**Volume per atom, formation energy and density for a set of crystals that contain palladium**

Given below are volume per atom, formation energy and density of 10 crystals that contain palladium, as calculated with PBE using Quantum ESPRESSO 7.5. The mean atomic mass column is fixed by composition and is not a result of the calculations. Calculated volumes at the PBE level usually exceed measured ones slightly. The densities are therefore slightly underestimated.

| crystal | volume per atom (Å³) | formation energy (eV/atom) | density (g/cm³) | mean atomic mass (u) |
|---|---|---|---|---|
| Ag3Pd (Pnnm) | 17.11 | -0.041 | 10.434 | 108 |
| CoPd3B2 (Fmm2) | 11.24 | -0.003 | 9.845 | 67 |
| Ni3PdSi8 (P4/mmm) | 14.19 | -0.296 | 4.945 | 42 |
| Ni3Pd2 (Immm) | 12.84 | 0.038 | 10.058 | 78 |
| TiPdSi2 (Pmn2_1) | 14.61 | -0.512 | 5.980 | 53 |
| La4CuPdO8 (C2/m) | 15.46 | -2.441 | 6.548 | 61 |
| PdPtS2 (Pmmm) | 19.19 | -0.397 | 7.911 | 91 |
| NiPdSiGe (Pm) | 14.46 | -0.383 | 7.629 | 66 |
| NiPdGe (P3m1) | 14.16 | -0.293 | 9.290 | 79 |
| NiPdSiGe (Pmc2_1) | 14.40 | -0.411 | 7.662 | 66 |

Of all entries, Ag3Pd has the highest density (10.434 g/cm³) and Ni3PdSi8 the lowest (4.945 g/cm³). A higher mean atomic mass mostly goes with a higher density here. Against this trend, the density of PdPtS2 (7.911 g/cm³) is lower than that of CoPd3B2 (9.845 g/cm³), even though the mean atomic mass of PdPtS2 (91 u) is higher than that of CoPd3B2 (67 u). Although the atoms of PdPtS2 are heavier than those of CoPd3B2, PdPtS2 is the less dense. The reason is the volume per atom: 19.19 Å³ against 11.24 Å³. Density being mass over volume per atom, the larger volume outweighs the heavier atoms. Similar mean atomic mass does not imply similar density, as shown by CoPd3B2 (67 u, 9.845 g/cm³) and NiPdSiGe (Pm) (66 u, 7.629 g/cm³).